## Outward shift of the neighbours, density of states near the Fermi level and defect formation energy of point defects in crystals that contain silicon

The table below gives the calculated outward shift of the neighbours, density of states near the Fermi level and defect formation energy of 7 point defects in crystals that contain silicon, obtained with PBE in VASP.

| crystal | crystal structure | defect | mean outward shift of neighbours (Å) | DOS within 0.4 eV of the Fermi level (states/eV per atom) | defect formation energy (eV) |
|---|---|---|---|---|---|
| SnGeSiC | P3m1 | Ge vacancy, cell of 35 atoms | -0.3 | 0.15 | 1.779 |
| LiYAlSi2 | Imm2 | Al vacancy, cell of 34 atoms | -0.1 | 0.44 | 1.131 |
| Ni2RuMo3Si3 | P3m1 | Si vacancy (next to 1 Ni and 3 Ru), cell of 35 atoms | -0.4 | 0.56 | 1.818 |
| CoNiSi4 | P4/mmm | Co-on-Ni antisite, cell of 24 atoms | 0.0 | 0.23 | -0.251 |
| TaSi2 | P6_422 | Ta vacancy, cell of 26 atoms | -0.1 | 0.30 | 1.963 |
| Si5Ge2C3 | R3m | Ge-on-Si antisite (site 1 of 5), cell of 30 atoms | 0.1 | 0.23 | 0.709 |
| LaAu2Si2 | I4/mmm | Si-on-Au antisite, cell of 25 atoms | 0.0 | 0.30 | 1.499 |

On the whole, the defect formation energy is lower where the outward shift of the neighbours is larger. The tendency does not hold for the Ta vacancy in TaSi2 against the Ge vacancy in SnGeSiC: the outward shift of the neighbours is larger for the Ta vacancy in TaSi2 (-0.1 Å against -0.3 Å), whereas its defect formation energy is higher (1.963 eV against 1.779 eV). The highest defect formation energy belongs to the Ta vacancy in TaSi2 (1.963 eV), the lowest defect formation energy to the Co-on-Ni antisite in CoNiSi4 (-0.251 eV).